# Films that contain zinc compared by electron affinity and ionisation energy

Listed here are 8 films that contain zinc with their electron affinity and ionisation energy, all calculated at the PBEsol+D3(BJ) level using GPAW. Before the calculations, the structures were relaxed using PBE.

| crystal | crystal structure | film | electron affinity (eV) | ionisation energy (eV) |
|---|---|---|---|---|
| MgZnSeS(11-20) | P3m1 | 4.1 Å | 3.2 | 6.404 |
| ZnBeSe2(110) | I-42d | 7.8 Å | 3.3 | 5.938 |
| HgZnTe2(11-20) | R3m | 9.0 Å | 4.1 | 5.144 |
| Zn2SeS(11-20) | P3m1 | 5.9 Å | 3.7 | 6.065 |
| ZnSiN2(11-20) | R3m | 4.6 Å | 4.6 | 5.614 |
| MgZn3O4(010) | Amm2 | 7.9 Å | 5.9 | 5.916 |
| ZnSe(110) | zinc blende | 10.1 Å | 4.0 | 5.729 |
| ZnCdSeS(11-20) | P3m1 | 4.1 Å | 3.7 | 6.171 |

MgZnSeS(11-20) has the highest ionisation energy in the table (6.404 eV), and HgZnTe2(11-20) the lowest ionisation energy (5.144 eV). The electron affinity generally runs against the ionisation energy: where one is higher, the other is usually smaller. One exception is MgZn3O4(010), whose ionisation energy of 5.916 eV is higher than the 5.144 eV of HgZnTe2(11-20), whilst its electron affinity, 5.9 eV, is larger than 4.1 eV. Of the crystals listed, 3 contain sulfur. Their mean ionisation energy is 6.213 eV, compared with 5.668 eV for the rest. ZnBeSe2(110) and MgZn3O4(010) are close in ionisation energy, 5.938 eV against 5.916 eV, but not in electron affinity, 3.3 eV against 5.9 eV.